In the table, 13 films with (010) faces are listed together with their minimum direct gap and surface energy, obtained from r2SCAN calculations performed in GPAW 26.7.0.

| crystal | crystal structure | film | minimum direct gap (eV) | surface energy (J/m²) |
|---|---|---|---|---|
| CaF2(010) | Pmc2_1 | 4.2 Å | 6.6 | 0.7 |
| Ba2TaBiO6(010) | C2/m | 12.2 Å | 2.9 | 0.6 |
| NaNO2(010) | Imm2 | 13.6 Å | 2.3 | 0.4 |
| MgCd2Te2Se(010) | Cm | 6.7 Å | 2.3 | 0.4 |
| Zn2BeTeS2(010) | Imm2 | 7.8 Å | 2.1 | 0.5 |
| Al2GaAs3(010) | Imm2 | 12.2 Å | 2.0 | 0.9 |
| HfGeO4(010) | Cmmm | 13.3 Å | 1.9 | 1.3 |
| V2O5(010) | Pmmn | 17.5 Å | 1.7 | 0.8 |
| TaTlS3(010) | Pnma | 3.5 Å | 1.6 | 0.2 |
| CdSb(010) | Pbca | 12.4 Å | 0.9 | 0.4 |
| Al2InSb2As(010) | Cm | 6.6 Å | 0.8 | 0.6 |
| HgP4(010) | P2_1/c | 7.8 Å | 0.8 | 0.8 |
| PbTe(010) | NiAs type | 15.5 Å | 0.7 | 0.3 |

The smallest minimum direct gap was calculated for PbTe(010), 0.7 eV, whereas CaF2(010) reaches the largest minimum direct gap in the set, 6.6 eV. For the crystals listed here, the minimum direct gap and the surface energy appear to be unrelated.